The table lists the maximum zone-centre phonon frequency without LO shift, formation energy and minimum optical phonon frequency of 11 crystals that contain zirconium. We calculate all values with MACE-MPA-0 in MACE.

| crystal | max. phonon at Γ, no LO shift (cm⁻¹) | formation energy (eV/atom) | min. optical phonon at Γ (cm⁻¹) |
|---|---|---|---|
| Zr3HfO8 (R-3m) | 648 | −3.50 | 77.16 |
| BaZrHfPbO6 (Pmmm) | 747 | −3.04 | −101.45 |
| KScZr2O6 (P4/mmm) | 827 | −2.94 | −315.25 |
| SrCaZrSnO6 (P4/mmm) | 777 | −2.78 | −134.70 |
| ZrTiGe2O6 (I4mm) | 845 | −2.33 | −161.45 |
| ZrHfZn2O6 (P4/mmm) | 776 | −2.10 | −210.90 |
| ZrHf5N6 (C2/m) | 487 | −1.81 | 84.43 |
| ZrHf2CN2 (I4mm) | 545 | −1.59 | 114.57 |
| Zr2HfCN2 (P3m1) | 517 | −1.53 | 106.45 |
| ZrTaNb2N4 (R-3m) | 486 | −1.15 | −48.86 |
| Zr3HfSe8 (P-4m2) | 205 | −1.05 | −36.07 |

With −1.05 eV/atom, Zr3HfSe8 reaches the highest formation energy of the set. Zr3HfO8 marks the other end with −3.50 eV/atom. A higher maximum zone-centre phonon frequency without LO shift mostly goes with a lower formation energy in this set. Compared with Zr3HfO8, ZrTiGe2O6 has a higher maximum zone-centre phonon frequency without LO shift (845 cm⁻¹ against 648 cm⁻¹), yet a higher formation energy (−2.33 eV/atom against −3.50 eV/atom), contrary to the trend. Averaged over the 6 crystals that contain oxygen, the formation energy is −2.78 eV/atom. The other crystals give a mean of −1.43 eV/atom. A minus sign in front of a frequency marks it as imaginary. Such a mode means that the crystal is unstable in the structure listed.